# Computed surface energy and mean nearest-neighbour distance for films with (11-20) faces

I calculated the surface energy and mean nearest-neighbour distance of 10 films with (11-20) faces with SevenNet-0+D3(BJ) in SevenNet and list the results in the table below.

| crystal | crystal structure | film | surface energy (J/m²) | mean nearest-neighbour distance (Å) |
|---|---|---|---|---|
| InCuO2(11-20) | P6_3/mmc | 8.2 Å | 1.0 | 1.91 |
| Zn5Te2Se2S(11-20) | R3m | 4.1 Å | 0.4 | 2.42 |
| ScAl3N4(11-20) | P3m1 | 6.4 Å | 2.1 | 1.86 |
| ScCuS2(11-20) | P3m1 | 5.6 Å | 1.1 | 2.30 |
| MgZnO2(11-20) | P3m1 | 9.8 Å | 1.5 | 1.94 |
| LiNbO3(11-20) | R3c | 10.4 Å | 1.3 | 1.90 |
| BaCaS2(11-20) | R-3m | 4.2 Å | 0.8 | 2.73 |
| NaRhO2(11-20) | R-3m | 9.4 Å | 1.5 | 2.10 |
| MgSiN2(11-20) | P3m1 | 4.7 Å | 1.6 | 1.77 |
| Ga5As3P2(11-20) | R3m | 7.9 Å | 0.9 | 2.38 |

In general, the surface energy is lower where the mean nearest-neighbour distance is larger, although the trend is not strict. Compare NaRhO2(11-20) and InCuO2(11-20). The mean nearest-neighbour distance of NaRhO2(11-20) is larger (2.10 Å against 1.91 Å), but its surface energy is higher (1.5 J/m² against 1.0 J/m²), contrary to the tendency. BaCaS2(11-20) shows the largest mean nearest-neighbour distance in the table, 2.73 Å, while MgSiN2(11-20) shows the smallest, 1.77 Å.